Calculated distance to the site's neighbours and change in volume per atom for point defects in crystals that contain phosphorus

For 11 point defects in crystals that contain phosphorus, the distance to the site's neighbours and change in volume per atom were calculated with r2SCAN+SOC in the unnamed code, and the results are collected below.

| crystal | crystal structure | defect | mean distance to neighbours (Å) | change in volume (%) |
|---|---|---|---|---|
| Cu3PSe4 | Pmn2_1 | 16.7% Hg | 2.70 | 5.76 |
| InP | zinc blende | Y-doped, cell of 32 atoms | 2.69 | 1.38 |
| Na2Ge3P3 | C2/m | Sb-doped, cell of 48 atoms | 2.64 | 1.24 |
| CdP2 | Pna2_1 | Te-doped, cell of 24 atoms | 2.61 | 3.46 |
| TaP | I4_1md | Sc-doped, cell of 36 atoms | 2.57 | 0.73 |
| ZnGeP2 | I-42d | In-doped, cell of 40 atoms | 2.52 | 1.61 |
| Ga2AsP | P-4m2 | 12.5% Hg | 2.51 | 2.39 |
| Zn3P2 | P4_2/nmc | Ga-doped, cell of 40 atoms | 2.43 | 0.37 |
| Zn2Si2As3P | C2 | S-doped, cell of 32 atoms | 2.41 | 0.35 |
| CuAg2PSe4 | I-4 | Ge-doped, cell of 40 atoms | 2.38 | 0.57 |
| MgGeP2 | I-42d | Si-doped, cell of 40 atoms | 2.26 | -0.57 |

- Among these crystals, Si-doped MgGeP2 has the smallest change in volume per atom, -0.57 %, and Cu3PSe4 with 16.7% Hg the largest, 5.76 %.
- The change in volume per atom and the distance to the site's neighbours largely go together: a larger change in volume per atom usually comes with a larger distance to the site's neighbours.
- Not every pair fits, however. Compared with Sb-doped Na2Ge3P3, Ga2AsP with 12.5% Hg has the larger change in volume per atom, 2.39 % against 1.24 %, and still its distance to the site's neighbours of 2.51 Å is smaller than the 2.64 Å of Sb-doped Na2Ge3P3.